Here you will find calculated values of the densities of states near the Fermi level for 21 crystals that contain iridium. The calculations were done with PBEsol in FLEUR MaX-R8.1. Please keep in mind that the mean atomic mass follows from the formula alone and did not come out of the calculations.

```json
[
  {"crystal": "Al4Ni4CuIr (Cm)", "mean atomic mass (u)": 59.85, "DOS within 0.2 eV of the Fermi level (states/eV per atom)": 0.423},
  {"crystal": "Al4CuIr (Cmmm)", "mean atomic mass (u)": 60.62, "DOS within 0.2 eV of the Fermi level (states/eV per atom)": 0.376},
  {"crystal": "IrRuSi4 (R-3m)", "mean atomic mass (u)": 67.61, "DOS within 0.2 eV of the Fermi level (states/eV per atom)": 0.402},
  {"crystal": "Al3NiIrRu (P4mm)", "mean atomic mass (u)": 72.15, "DOS within 0.2 eV of the Fermi level (states/eV per atom)": 0.270},
  {"crystal": "MnAl2Ir (P4/mmm)", "mean atomic mass (u)": 75.28, "DOS within 0.2 eV of the Fermi level (states/eV per atom)": 0.516},
  {"crystal": "Al4CoNiIr2 (P4/mmm)", "mean atomic mass (u)": 76.25, "DOS within 0.2 eV of the Fermi level (states/eV per atom)": 0.417},
  {"crystal": "Al3NiPtIr (P4mm)", "mean atomic mass (u)": 87.82, "DOS within 0.2 eV of the Fermi level (states/eV per atom)": 0.314},
  {"crystal": "NiPd2IrGe4 (Pm)", "mean atomic mass (u)": 94.28, "DOS within 0.2 eV of the Fermi level (states/eV per atom)": 0.282},
  {"crystal": "Al3PtRhIr (P4mm)", "mean atomic mass (u)": 95.19, "DOS within 0.2 eV of the Fermi level (states/eV per atom)": 0.232},
  {"crystal": "Pd3Pt2IrSi3 (Pm)", "mean atomic mass (u)": 109.54, "DOS within 0.2 eV of the Fermi level (states/eV per atom)": 0.251},
  {"crystal": "CuIrSbAs (P3m1)", "mean atomic mass (u)": 113.11, "DOS within 0.2 eV of the Fermi level (states/eV per atom)": 0.634},
  {"crystal": "FePd2Ir (Heusler)", "mean atomic mass (u)": 115.23, "DOS within 0.2 eV of the Fermi level (states/eV per atom)": 1.445},
  {"crystal": "Ir2SiGe (Heusler)", "mean atomic mass (u)": 121.29, "DOS within 0.2 eV of the Fermi level (states/eV per atom)": 1.164},
  {"crystal": "TaCo2Ir (P4/mmm)", "mean atomic mass (u)": 122.76, "DOS within 0.2 eV of the Fermi level (states/eV per atom)": 0.798},
  {"crystal": "MnIrSb (half-Heusler)", "mean atomic mass (u)": 122.97, "DOS within 0.2 eV of the Fermi level (states/eV per atom)": 0.435},
  {"crystal": "CoIr (R-3m)", "mean atomic mass (u)": 125.58, "DOS within 0.2 eV of the Fermi level (states/eV per atom)": 1.372},
  {"crystal": "CoIr2 (C2/c)", "mean atomic mass (u)": 147.79, "DOS within 0.2 eV of the Fermi level (states/eV per atom)": 1.202},
  {"crystal": "CuIr2 (fluorite)", "mean atomic mass (u)": 149.33, "DOS within 0.2 eV of the Fermi level (states/eV per atom)": 1.460},
  {"crystal": "ZrTiIr4 (F-43m)", "mean atomic mass (u)": 151.33, "DOS within 0.2 eV of the Fermi level (states/eV per atom)": 1.079},
  {"crystal": "MnIr3 (P6_3/mmc)", "mean atomic mass (u)": 157.90, "DOS within 0.2 eV of the Fermi level (states/eV per atom)": 0.969},
  {"crystal": "Ir3Mo (P6_3/mmc)", "mean atomic mass (u)": 168.15, "DOS within 0.2 eV of the Fermi level (states/eV per atom)": 0.578}
]
```

The density of states near the Fermi level ranges from 0.232 states/eV per atom for Al3PtRhIr to 1.460 states/eV per atom for CuIr2. In most cases, a crystal whose mean atomic mass is higher also has a density of states near the Fermi level that is higher, although there are exceptions. Compare Al3PtRhIr with Al4Ni4CuIr. Although Al3PtRhIr has the higher mean atomic mass (95.19 u, against 59.85 u for Al4Ni4CuIr), its density of states near the Fermi level of 0.232 states/eV per atom is lower than the 0.423 states/eV per atom of Al4Ni4CuIr.